Set: 9 crystals of space group P3m1 that contain oxygen. Quantities: band gap, effective hole mass and volume per atom. Source: PBEsol calculations in CP2K 2026.2.

| crystal | band gap (eV) | hole mass (mₑ) | volume per atom (Å³) |
|---|---|---|---|
| LaScO3 | 3.5 | 1.85 | 13.7 |
| SrGeCO | 0.8 | 1.74 | 16.4 |
| SrZrCO | 1.5 | 1.55 | 18.8 |
| SrHfCO | 1.4 | 1.36 | 18.3 |
| LaLuO3 | 4.0 | 1.09 | 14.4 |
| LuYO3 | 4.2 | 0.87 | 12.9 |
| YScO3 | 3.6 | 0.87 | 12.1 |
| LuScO3 | 3.5 | 0.84 | 11.7 |
| Zr2HfPb3O9 | 2.8 | 0.72 | 14.4 |

The volume per atom is largest for SrZrCO and smallest for LuScO3. The two values are 18.8 Å³ and 11.7 Å³. A larger band gap usually goes with a smaller volume per atom in this table. Compare LaLuO3 and LuScO3. LaLuO3 has the larger band gap, 4.0 eV against 3.5 eV. Its volume per atom, 14.4 Å³, is still larger than the 11.7 Å³ of LuScO3.

PBEsol usually gives band gaps that are smaller than measured values. Calculations like these do not tell whether a crystal can actually be made. Several of the crystals here exist only on paper.